Table of outward shift of the neighbours and maximum atomic spin moment: point defects in crystals that contain chlorine

Each of the 8 point defects in crystals that contain chlorine below was calculated with rVV10 in the unnamed code, and the table gives the resulting outward shift of the neighbours and maximum atomic spin moment.

| crystal | crystal structure | defect | mean outward shift of neighbours (Å) | max. spin moment of an atom (μB) |
|---|---|---|---|---|
| MgCl2 | CdI2 type | Cl vacancy, +1% biaxial strain in the (0001) plane, cell of 71 atoms | -0.040 | 0.04 |
| PaCl5 | C2/c | Cl vacancy (site 1 of 3), cell of 35 atoms | 0.310 | 0.21 |
| ZrI2Cl2 | P2/c | Cl vacancy, cell of 29 atoms | 0.264 | 0.35 |
| Ag2ReCl6 | R-3 | Re vacancy, cell of 35 atoms | 0.355 | 1.10 |
| MoCl3 | C2/m | Mo vacancy, cell of 31 atoms | 0.018 | 1.35 |
| VClO | Pmmn | Cl vacancy, +1.5% biaxial strain in the (001) plane, cell of 23 atoms | 0.260 | 1.66 |
| CoCl2 | C2/m | Co vacancy, cell of 35 atoms | 0.105 | 2.51 |
| Mg2FeBr5Cl | P3m1 | Mg vacancy (next to 6 Br), cell of 35 atoms | 0.040 | 3.53 |

The outward shift of the neighbours ranges from -0.040 Å for the Cl vacancy in MgCl2 up to 0.355 Å for the Re vacancy in Ag2ReCl6. Sorted by outward shift of the neighbours, the crystals show no clear pattern in their maximum atomic spin moments.